# Calculated minimum direct gap and lattice parameter c of crystals of space group P4_2/nmc

The table lists minimum direct gap and lattice parameter c for 7 crystals of space group P4_2/nmc, calculated with PBE in VASP.

```json
[
  {"crystal": "ZrSe2", "minimum direct gap (eV)": 0.54, "c (Å)": 6.730},
  {"crystal": "ZrS2", "minimum direct gap (eV)": 0.91, "c (Å)": 6.404},
  {"crystal": "SnO2", "minimum direct gap (eV)": 0.79, "c (Å)": 5.519},
  {"crystal": "ZrO2", "minimum direct gap (eV)": 4.11, "c (Å)": 5.280},
  {"crystal": "Li6HgO4", "minimum direct gap (eV)": 1.87, "c (Å)": 4.818},
  {"crystal": "Li6CdO4", "minimum direct gap (eV)": 2.76, "c (Å)": 4.777},
  {"crystal": "Li6ZnO4", "minimum direct gap (eV)": 3.60, "c (Å)": 4.680}
]
```

The minimum direct gap ranges from 0.54 eV for ZrSe2 to 4.11 eV for ZrO2. Crystals with a larger lattice parameter c tend to have a smaller minimum direct gap. The tendency fails for ZrO2 compared with Li6CdO4. Its lattice parameter c is larger (5.280 Å against 4.777 Å), but its minimum direct gap is larger (4.11 eV against 2.76 eV). In the series Li6ZnO4 3.60 eV, Li6CdO4 2.76 eV, Li6HgO4 1.87 eV, where one element moves down its group, the minimum direct gap falls at each step.